Crystals of space group Imm2 that contain nitrogen: lattice parameter a and formation energy

For 9 crystals of space group Imm2 that contain nitrogen, the table gives the lattice parameter a and formation energy. These are calculated values, obtained with r2SCAN+rVV10 in the unnamed code.

```
crystal    a (Å)  formation energy (eV/atom)
YSc2In2N5  3.278                     -1.2697
ZrHf2CN2   3.236                     -1.7662
ZrNb2CN2   3.173                     -1.3021
ZrHfTiN3   3.151                     -1.9779
ZrMo2CN2   3.105                     -0.7202
ZrV2CN2    3.036                     -1.1698
InB3N4     2.680                     -0.1896
ScB3N4     2.651                     -0.6118
AlB3N4     2.633                     -0.9787
```

The highest formation energy in the table belongs to InB3N4, at -0.1896 eV/atom. At the other end, ZrHfTiN3 has the lowest formation energy, at -1.9779 eV/atom. As a rough rule in this set, the higher the formation energy, the smaller the lattice parameter a, with some pairs breaking the pattern. There are exceptions, YSc2In2N5 among them. Its formation energy (-1.2697 eV/atom) is higher than that of ZrHfTiN3 (-1.9779 eV/atom), while its lattice parameter a (3.278 Å) is larger than that of ZrHfTiN3 (3.151 Å). Likewise, InB3N4 has a higher formation energy than AlB3N4 (-0.1896 eV/atom and -0.9787 eV/atom), while its lattice parameter a of 2.680 Å is larger than the 2.633 Å found for AlB3N4. Among these crystals, 3 contain boron. Their mean formation energy is -0.5934 eV/atom, while the rest have a mean formation energy of -1.3677 eV/atom.

Keep in mind that such calculations say nothing about whether each of these crystals can actually be made. Some are known only from calculations.